The table below lists the maximum atomic spin moment, density and mean nearest-neighbour distance of 7 crystals of space group Cm, calculated with PBE in the unnamed code. The mean atomic mass is not a result of the calculations. It follows directly from the formula.

| crystal | max. spin moment of an atom (μB) | mean atomic mass (u) | density (g/cm³) | mean nearest-neighbour distance (Å) |
|---|---|---|---|---|
| Nb3Co3Ni5 | 0.2 | 68.1 | 9.032 | 2.555 |
| CoNiCuRh | 1.9 | 71.0 | 9.699 | 2.504 |
| Li2TiCoO4 | 2.5 | 23.1 | 4.246 | 1.987 |
| NaCo5O3F5 | 2.5 | 32.9 | 4.649 | 1.976 |
| MnFe4Ni11 | 3.1 | 57.7 | 8.509 | 2.488 |
| MnZn5O6 | 3.8 | 39.8 | 5.282 | 2.004 |
| MnAlGaFeF10 | 4.1 | 28.4 | 3.634 | 1.876 |

MnAlGaFeF10 has the largest maximum atomic spin moment in the table, 4.1 μB, and Nb3Co3Ni5 the smallest, 0.2 μB. In most cases, the crystal with the larger maximum atomic spin moment has the smaller mean nearest-neighbour distance.

An example that does not fit is MnZn5O6, whose maximum atomic spin moment (3.8 μB) is larger than that of NaCo5O3F5 (2.5 μB), although its mean nearest-neighbour distance (2.004 Å) is larger than that of NaCo5O3F5 (1.976 Å). The 3 crystals that contain manganese have a mean maximum atomic spin moment of 3.7 μB, the others one of 1.8 μB.